Minimum direct gap and ionisation energy of single layers that contain oxygen

Here are 19 single layers that contain oxygen. The columns show minimum direct gap and ionisation energy. These are calculated values. The method is HSE06, and the program is VASP. Before these calculations, the structures were relaxed. The method for that step was PBEsol.

```
crystal	minimum direct gap (eV)	ionisation energy (eV)
ZnH2O2	3.8	5.1
Bi2BrClO2	3.7	7.9
Sb2BrClO2	2.8	7.3
WO2	2.8	6.9
SnPbO2	3.4	5.2
HfO2	6.8	9.1
MgH2O2	4.7	5.8
GeSnO2	3.5	6.1
YBrO	6.1	8.1
Cs2O	2.0	2.5
InClO	4.5	8.7
PbTiO3	4.5	5.5
Tl2O	1.4	5.2
GeO	3.4	6.2
CaH2O2	5.1	6.1
WTeO	1.3	4.1
As2O3	5.6	7.0
Rb2O	1.3	2.1
AlClO	7.6	8.9
```

- WO2 and As2O3 are close in ionisation energy, with 6.9 eV and 7.0 eV. They differ clearly in minimum direct gap. The values are 2.8 eV and 5.6 eV.
- The ionisation energy and the minimum direct gap tend to rise together. A higher ionisation energy usually comes with a larger minimum direct gap. Some crystals may not follow.
- Sb2BrClO2 and PbTiO3 break this trend. Sb2BrClO2 has the higher ionisation energy of the two, 7.3 eV against 5.5 eV. Yet its minimum direct gap is smaller: 2.8 eV against 4.5 eV.
- WO2 and ZnH2O2 likewise go against the tendency. The ionisation energy of WO2 is 6.9 eV, and that of ZnH2O2 is 5.1 eV. The higher ionisation energy belongs to WO2. Even so, WO2 has the smaller minimum direct gap. Its value is 2.8 eV, compared with 3.8 eV for ZnH2O2.